# Young's modulus and electronic permittivity in a set of crystals that contain fluorine

The table lists the Young's modulus and electronic permittivity of 9 crystals that contain fluorine. All values were calculated with PBEsol in Quantum ESPRESSO.

```
crystal,structure,Young's modulus (GPa),electronic relative permittivity
K2AlF5,P4/mmm,39.7,1.9
AlF3,R-3c,114.8,2.0
SrF2,fluorite,89.8,2.3
MgZnF4,I4_1md,111.7,2.3
CsRbNaScF6,F-43m,56.8,2.3
RbZnF3,cubic perovskite,98.0,2.6
Na4H3F,Pm-3m,54.0,2.8
BaBrF,P4/nmm,49.5,3.3
LaOF,R-3m,139.9,3.7
```

In this table, the Young's modulus and the electronic permittivity show no clear relation. The highest Young's modulus belongs to LaOF. The lowest Young's modulus belongs to K2AlF5.